Table of gap between filled and empty levels and maximum atomic spin moment for point defects in crystals that contain silicon

The table below lists the gap between filled and empty levels and maximum atomic spin moment of 6 point defects in crystals that contain silicon. All values were calculated with PBE in the unnamed code.

<table>
<tr><th>crystal</th><th>crystal structure</th><th>defect</th><th>gap between filled and empty levels (eV)</th><th>max. spin moment of an atom (μB)</th></tr>
<tr><td>Mg2SiGeO6</td><td>R3</td><td>Mg-on-Ge antisite, cell of 40 atoms</td><td>0.0</td><td>0.2</td></tr>
<tr><td>Mg2SiO4</td><td>spinel</td><td>Cu-doped, cell of 56 atoms</td><td>0.0</td><td>0.6</td></tr>
<tr><td>SiGeSnN4</td><td>Pm</td><td>V-doped, cell of 28 atoms</td><td>0.0</td><td>0.6</td></tr>
<tr><td>SiGeO4</td><td>P2_1/c</td><td>Cr-doped, cell of 48 atoms</td><td>0.2</td><td>1.6</td></tr>
<tr><td>ScInSi2O7</td><td>C2</td><td>Sc interstitial, cell of 34 atoms</td><td>0.3</td><td>0.3</td></tr>
<tr><td>SiO2</td><td>P6_322</td><td>Cu interstitial, cell of 37 atoms</td><td>0.5</td><td>0.4</td></tr>
</table>

For this set of crystals, the maximum atomic spin moment does not follow the gap between filled and empty levels in any obvious way. Averaged over the 3 crystals that contain germanium, the gap between filled and empty levels is 0.1 eV. For the remaining crystals the mean is 0.3 eV.